For this exercise I calculated the formation energies of 16 crystals that contain tin with PBE+D3(BJ), running GPAW, and collected the results in the table below. The mean atomic mass in the table is not a result of the calculations. It follows from the formula alone.

| crystal | mean atomic mass (u) | formation energy (eV/atom) |
|---|---|---|
| GeSnAs2 (R3m) | 85.3 | 0.12 |
| Sn4Te3Se5 (Cm) | 104.4 | -0.15 |
| Sn4Se7S (P3m1) | 88.3 | -0.19 |
| SnTeSe (C2/m) | 108.4 | -0.24 |
| MgSnTe2 (P-6m2) | 99.6 | -0.29 |
| Sn4Te2Se5S (P3m1) | 96.4 | -0.31 |
| TaSn3Se8 (P2/m) | 97.4 | -0.45 |
| MoSnS4 (C2/m) | 57.1 | -0.46 |
| ReMo2SnS8 (P-6m2) | 62.8 | -0.60 |
| TiSn3Se5S3 (P3m1) | 74.6 | -0.61 |
| NbSnSe2S2 (P2/m) | 72.3 | -0.66 |
| HfSn3Se4S4 (Cm) | 81.6 | -0.69 |
| CdSnO2 (P4mm) | 65.8 | -1.01 |
| Hf2TiSnSe4S4 (Cm) | 80.6 | -1.14 |
| K2Sn2O3 (R-3m) | 51.9 | -1.52 |
| ZnAl2SnO6 (P-3m1) | 33.4 | -2.12 |

No crystal in the table has a formation energy above that of GeSnAs2 (0.12 eV/atom) or below that of ZnAl2SnO6 (-2.12 eV/atom). As a rule, where the formation energy is higher, the mean atomic mass is higher too. Not every pair fits. The mean atomic mass of MoSnS4 is lower than that of Hf2TiSnSe4S4 (57.1 u against 80.6 u), although the formation energy of MoSnS4 is higher (-0.46 eV/atom against -1.14 eV/atom). If I take only the 3 crystals that contain oxygen, the mean formation energy is -1.55 eV/atom. Without them it is -0.44 eV/atom.